For 20 single layers, the mean nearest-neighbour distance and effective electron mass were calculated with r2SCAN+D3(BJ) using VASP 6.6.1, and the table gives the results.

```
crystal     mean nearest-neighbour distance (Å)  electron mass (mₑ)
BiSb3Te5Se                                 2.93               0.117
Bi2Sb2Te5S                                 2.94               0.124
Pt2Sn2SeS7                                 2.45               0.609
Ga2TeSe                                    2.50               0.170
Sb4Te4SeS                                  2.87               0.127
GaIn3Te4                                   2.73               0.212
Sb2Te2Se                                   2.95               0.120
ZnSn5O6                                    2.12               1.494
WMo2Se3S3                                  2.44               0.456
Sb2Te3                                     3.03               0.111
Bi2Te2Se                                   3.02               0.109
HfPt2S6                                    2.42               1.076
Zr2PtSnS8                                  2.47               0.413
W4Se7S                                     2.49               0.340
Ga2TeS                                     2.46               0.212
HfSeS                                      2.58               0.362
In6TeSe2S3                                 2.58               0.228
Ge3Sb2O9                                   1.77               5.469
SiS2                                       2.15               0.278
Bi2BrClO2                                  2.58               0.269
```

At 3.03 Å, the mean nearest-neighbour distance of Sb2Te3 is the largest in the set, and at 1.77 Å, that of Ge3Sb2O9 is the smallest. Where the mean nearest-neighbour distance is larger, the effective electron mass is usually smaller. Compare HfSeS with Ga2TeS: the mean nearest-neighbour distance is 2.58 Å against 2.46 Å, while the effective electron mass is 0.362 mₑ against 0.212 mₑ, so HfSeS has the larger effective electron mass despite the larger mean nearest-neighbour distance.